# Crystals of space group R3m: estimated Vickers hardness, Debye temperature and mean nearest-neighbour distance

For 12 crystals of space group R3m, the estimated Vickers hardness, Debye temperature and mean nearest-neighbour distance were calculated with GFN1-xTB using tblite, and the results are given below.

```
crystal	estimated Vickers hardness (GPa)	elastic Debye temperature (K)	mean nearest-neighbour distance (Å)
Al3In2AsP4	4.05	317.5	2.4183
B5SbAsP3	18.02	728.7	2.0047
Ga2In3AsP4	4.44	289.4	2.4968
Si2Ge2Sn	4.08	287.6	2.4941
In5P4N	3.64	257.5	2.4800
Al5B2As5P2	3.58	318.6	2.2532
In4As3P	2.37	189.9	2.6099
AlGa4As4N	4.21	288.3	2.3355
Al4InP5	5.00	405.5	2.4141
Si7Sn3	4.83	335.2	2.4453
Ga3InSbP3	4.30	286.6	2.4699
Ge4Sn	4.07	255.2	2.5042
```

In4As3P had the largest mean nearest-neighbour distance in the table (2.6099 Å), and B5SbAsP3 had the smallest mean nearest-neighbour distance (2.0047 Å). Mean nearest-neighbour distance and Debye temperature tended to move in opposite directions: where the mean nearest-neighbour distance was larger, the Debye temperature was mostly lower. Ga2In3AsP4 and Ga3InSbP3 did not follow this tendency. Ga2In3AsP4 had the larger mean nearest-neighbour distance of the two (2.4968 Å against 2.4699 Å), but its Debye temperature of 289.4 K was higher than the 286.6 K of Ga3InSbP3.